Grüneisen parameter, entropy at 298 K, Young's modulus and effective electron mass across crystals of space group Cmcm

For 8 crystals of space group Cmcm, Grüneisen parameter, entropy at 298 K, Young's modulus and effective electron mass were calculated with PBEsol in VASP and are tabulated below.

```json
[
  {"crystal": "InI", "Grüneisen parameter at 300 K": 2.1, "entropy at 298 K (J/(K·mol of atoms))": 58.6, "Young's modulus (GPa)": 28.3, "electron mass (mₑ)": 0.19},
  {"crystal": "InBr", "Grüneisen parameter at 300 K": 2.1, "entropy at 298 K (J/(K·mol of atoms))": 56.1, "Young's modulus (GPa)": 25.7, "electron mass (mₑ)": 0.19},
  {"crystal": "InCl", "Grüneisen parameter at 300 K": 1.9, "entropy at 298 K (J/(K·mol of atoms))": 51.8, "Young's modulus (GPa)": 22.4, "electron mass (mₑ)": 0.22},
  {"crystal": "KAuSe", "Grüneisen parameter at 300 K": 1.1, "entropy at 298 K (J/(K·mol of atoms))": 48.9, "Young's modulus (GPa)": 18.4, "electron mass (mₑ)": 0.36},
  {"crystal": "SrCaZnN2", "Grüneisen parameter at 300 K": 1.3, "entropy at 298 K (J/(K·mol of atoms))": 26.3, "Young's modulus (GPa)": 103.7, "electron mass (mₑ)": 0.35},
  {"crystal": "CdSO4", "Grüneisen parameter at 300 K": 0.5, "entropy at 298 K (J/(K·mol of atoms))": 20.9, "Young's modulus (GPa)": 72.1, "electron mass (mₑ)": 0.41},
  {"crystal": "ScVO4", "Grüneisen parameter at 300 K": 0.5, "entropy at 298 K (J/(K·mol of atoms))": 18.1, "Young's modulus (GPa)": 118.1, "electron mass (mₑ)": 1.07},
  {"crystal": "VGaO4", "Grüneisen parameter at 300 K": 0.7, "entropy at 298 K (J/(K·mol of atoms))": 17.2, "Young's modulus (GPa)": 146.2, "electron mass (mₑ)": 2.89}
]
```

The Young's modulus is highest for VGaO4, at 146.2 GPa, and lowest for KAuSe, at 18.4 GPa. Crystals with a higher Young's modulus mostly have a lower entropy at 298 K.

InI and KAuSe run against this trend. The Young's modulus of InI is higher (28.3 GPa against 18.4 GPa), but its entropy at 298 K is higher (58.6 J/(K·mol of atoms) against 48.9 J/(K·mol of atoms)). Along InCl 22.4 GPa, InBr 25.7 GPa, InI 28.3 GPa, each step down the group increases the Young's modulus. Crystals that contain oxygen (3 in total) average 112.1 GPa in Young's modulus, the others 39.7 GPa.